### Crystals of space group R-3m: minimum direct gap and lattice thermal conductivity at 300 K

Below you'll find minimum direct gap and lattice thermal conductivity at 300 K for 21 crystals of space group R-3m. These are calculated values. I used VASP 6.6.1 with PBEsol.

| crystal | minimum direct gap (eV) | lattice thermal conductivity at 300 K (W/(m K)) |
|---|---|---|
| K4HgP2 | 1.07 | 1.2 |
| MgCdSe2 | 0.76 | 1.7 |
| Sr2PI | 1.53 | 1.8 |
| KBiTe2 | 1.26 | 1.8 |
| RbBiS2 | 1.68 | 1.8 |
| Sr2PBr | 1.50 | 1.9 |
| Ba2PCl | 1.04 | 1.9 |
| Ca2AsI | 1.68 | 1.9 |
| Sr2PCl | 1.45 | 2.0 |
| Mg3ZnS4 | 2.07 | 2.5 |
| CsScSe2 | 1.89 | 2.6 |
| BaSiF6 | 7.64 | 3.0 |
| RbYS2 | 2.83 | 4.2 |
| NaTlO2 | 0.74 | 5.4 |
| Mg3Cd2O5 | 1.73 | 7.4 |
| SrCN2 | 4.17 | 9.4 |
| ScAl2InN4 | 2.31 | 11.0 |
| NaAlO2 | 4.91 | 21.5 |
| MgSiN2 | 5.14 | 40.6 |
| B6P | 2.42 | 193.6 |
| B6O | 1.82 | 240.6 |

For lattice thermal conductivity at 300 K, B6O is at the top with 240.6 W/(m K). K4HgP2 is at the bottom with 1.2 W/(m K). If you sort by lattice thermal conductivity at 300 K, the minimum direct gap mostly rises along with it. A higher lattice thermal conductivity at 300 K tends to mean a larger minimum direct gap. The trend breaks for B6O and BaSiF6. Their lattice thermal conductivities at 300 K are 240.6 W/(m K) and 3.0 W/(m K), their minimum direct gaps 1.82 eV and 7.64 eV. So B6O has the higher lattice thermal conductivity at 300 K but a smaller minimum direct gap. Likewise for NaTlO2 and RbBiS2. For NaTlO2 the lattice thermal conductivity at 300 K is 5.4 W/(m K), for RbBiS2 it is 1.8 W/(m K). So NaTlO2 has the higher lattice thermal conductivity at 300 K. But the minimum direct gap of NaTlO2 (0.74 eV) is smaller than that of RbBiS2 (1.68 eV). Look at Sr2PCl 2.0 W/(m K), Sr2PBr 1.9 W/(m K), Sr2PI 1.8 W/(m K). One element goes down its group, and the lattice thermal conductivity at 300 K goes down every time.